## Band gaps of crystals that contain magnesium

The values in this table were calculated, not taken from elsewhere: band gaps for 8 crystals that contain magnesium, from LAK runs in VASP. I used structures that had been relaxed beforehand with PBEsol. The mean atomic mass was not a result of the calculations but followed from the formula.

| crystal | structure | band gap (eV) | mean atomic mass (u) |
|---|---|---|---|
| Mg4TeO7 | F-43m | 1.60 | 28 |
| Li2Mg3Au | P-3m1 | 0.00 | 47 |
| MgZnSeS | I2_12_12_1 | 3.29 | 50 |
| Mg3Pd2 | P-3m1 | 0.00 | 57 |
| Mg3Sb2 | P-3m1 | 0.39 | 63 |
| MgPt3O6 | Cmmm | 0.58 | 71 |
| MgCd3Se2S2 | Pm | 1.99 | 73 |
| MgZnAgPb | F-43m | 0.00 | 101 |

In this table the mean atomic mass and the band gap showed no clear relation. These results said nothing about whether each crystal can actually be made. Some of them exist only on paper.